### Calculated maximum atomic spin moment and density of states near the Fermi level of manganese-doped crystals

This table covers 11 manganese-doped crystals. Their maximum atomic spin moment and density of states near the Fermi level were calculated with HSE06 using the unnamed code. All structures were first relaxed with r2SCAN.

```
crystal,crystal structure,defect,max. spin moment of an atom (μB),DOS within 0.4 eV of the Fermi level (states/eV per atom)
Ti2NbSi2,P4/mbm,"Mn-doped, cell of 30 atoms",3.79,0.370
Ti8C5,R-3m,"Mn-doped, cell of 26 atoms",3.56,0.334
Ti3NbAl2N2,P3m1,"Mn-doped, cell of 32 atoms",3.87,0.312
TiAlCu2,Heusler,"Mn-doped, cell of 32 atoms",4.23,0.261
ScB2,P6/mmm,"Mn-doped, cell of 24 atoms",3.97,0.195
BaRu2O6,P-31m,"Mn-doped, cell of 27 atoms",2.71,0.186
TiS,WC type,"Mn-doped, cell of 36 atoms",4.16,0.178
BaFeO3,P6_3/mmc,"Mn-doped, cell of 30 atoms",4.07,0.099
CuAsS,Pnma,"Mn-doped, cell of 24 atoms",4.37,0.084
MoSi2,I4/mmm,"Mn-doped, cell of 27 atoms",2.09,0.078
Ba4LaRu3O12,C2/m,"Mn-doped, cell of 40 atoms",2.60,0.070
```

The maximum atomic spin moment ranges from 2.09 μB for Mn-doped MoSi2 to 4.37 μB for Mn-doped CuAsS. In this set, the density of states near the Fermi level does not follow the maximum atomic spin moment in any recognizable way.